Listed below are the calculated distance to the site's neighbours, change in volume per atom and maximum gap near the Fermi level of 16 zirconium-doped crystals that contain oxygen. The calculations were done with PBEsol in VASP 6.6.1.

| crystal | crystal structure | defect | mean distance to neighbours (Å) | change in volume (%) | max. gap near the Fermi level (eV) |
|---|---|---|---|---|---|
| Na2TaNbO6 | R3 | Zr-doped, cell of 40 atoms | 2.0898 | 1.1 | 4.201 |
| HfO2 | Pca2_1 | Zr-doped, cell of 24 atoms | 2.1516 | 0.4 | 4.177 |
| LuYO3 | P3m1 | Zr-doped, +1% biaxial strain in the (0001) plane, cell of 30 atoms | 2.1266 | -0.6 | 3.834 |
| RbYO2 | R-3m | Zr-doped, cell of 28 atoms | 2.1617 | -1.7 | 3.598 |
| Hf3TiO8 | I-42m | Zr-doped, cell of 24 atoms | 2.0499 | 0.4 | 3.369 |
| ScTaO4 | I4_1md | Zr-doped, cell of 36 atoms | 2.0914 | 1.2 | 3.194 |
| NaLiTa2O6 | R3 | Zr-doped, cell of 40 atoms | 2.0727 | 1.4 | 3.147 |
| La2AlGaO6 | I4/m | Zr-doped, cell of 40 atoms | 2.6359 | -1.3 | 3.054 |
| NbPO5 | P4/nmm | Zr-doped, cell of 28 atoms | 2.0357 | 1.8 | 2.961 |
| ScBiO3 | R3c | Zr-doped, cell of 30 atoms | 2.1050 | 0.9 | 2.907 |
| Sr2HfTiO6 | I4/m | Zr-doped, cell of 40 atoms | 2.0741 | 0.3 | 2.705 |
| HfTiO4 | I-4m2 | Zr-doped, cell of 30 atoms | 2.0716 | 0.3 | 2.248 |
| Ba2TaBiO6 | R-3 | Zr-doped, cell of 40 atoms | 2.0838 | 0.1 | 2.196 |
| TaNbO5 | P2/m | Zr-doped, cell of 28 atoms | 2.0768 | 1.5 | 2.008 |
| GaIn3O6 | R3 | Zr-doped, cell of 40 atoms | 2.1264 | 1.0 | 1.460 |
| NbCuO3 | R-3c | Zr-doped, cell of 40 atoms | 2.0937 | 1.0 | 0.571 |

The maximum gap near the Fermi level ranges from 0.571 eV for Zr-doped NbCuO3 to 4.201 eV for Zr-doped Na2TaNbO6. In this table, the distance to the site's neighbours and the maximum gap near the Fermi level show no clear relation to each other.